### Computed density of states near the Fermi level and formation energy of crystals of space group Amm2

We run PBEsol calculations in GPAW 26.7.0 on 8 crystals of space group Amm2 and collect their density of states near the Fermi level and formation energy in the table below. One column is not a calculated result: the mean atomic mass, which we read off the formula.

\begin{tabular}{lrrr}
\hline
crystal & DOS within 0.2 eV of the Fermi level (states/eV per atom) & mean atomic mass (u) & formation energy (eV/atom) \\
\hline
TaCo3Ir3Mo & 0.7 & 128.8 & -0.3266 \\
La2Hg3Pt3 & 0.5 & 183.1 & -0.6421 \\
ZrMoSi3Ge & 0.4 & 57.3 & -0.4276 \\
AuPd5Sn2 & 0.4 & 120.8 & -0.4496 \\
In2Cu3Ag & 0.2 & 88.0 & 0.0357 \\
TaNb4P5 & 0.2 & 70.7 & -1.0874 \\
Nb3V2N5 & 0.1 & 45.1 & -1.2952 \\
BaB3C5 & 0.1 & 25.5 & 0.0134 \\
\hline
\end{tabular}

Density of states near the Fermi level and mean atomic mass tend to move together here: a higher density of states near the Fermi level usually comes with a higher mean atomic mass. Not every pair follows it. ZrMoSi3Ge has a density of states near the Fermi level of 0.4 states/eV per atom and In2Cu3Ag one of 0.2 states/eV per atom, but the mean atomic mass of ZrMoSi3Ge is 57.3 u, which is lower than the 88.0 u of In2Cu3Ag.